### Films that contain oxygen: mean nearest-neighbour distance and minimum direct gap

I ran LDA calculations in CP2K 2026.2 for 8 films that contain oxygen, and the table collects the resulting mean nearest-neighbour distance and minimum direct gap.

```
crystal        crystal structure    film  mean nearest-neighbour distance (Å)  minimum direct gap (eV)
SnO2(001)                  Fd-3m   6.7 Å                                 2.04                    1.169
SiO2(100)                 rutile   8.5 Å                                 1.72                    4.907
CdGeO3(11-20)               R-3c   7.9 Å                                 1.91                    1.069
TiO2(001)                   Pbcn   9.8 Å                                 1.82                    2.520
Ag2O(111)                  Pn-3m   5.4 Å                                 2.04                    0.706
SiGeO4(100)              P-42_1m   8.6 Å                                 1.75                    3.183
Al2O3(100)                  C2/m  11.6 Å                                 1.77                    4.720
ScAsO4(110)             I4_1/amd   4.8 Å                                 1.76                    3.299
```

If you compare minimum direct gaps and mean nearest-neighbour distances, the crystals with the larger minimum direct gaps mostly have the smaller mean nearest-neighbour distances. The trend does not hold everywhere. Al2O3(100) has a larger minimum direct gap than SiGeO4(100) (4.720 eV vs. 3.183 eV), and still its mean nearest-neighbour distance (1.77 Å) is larger than that of SiGeO4(100) (1.75 Å).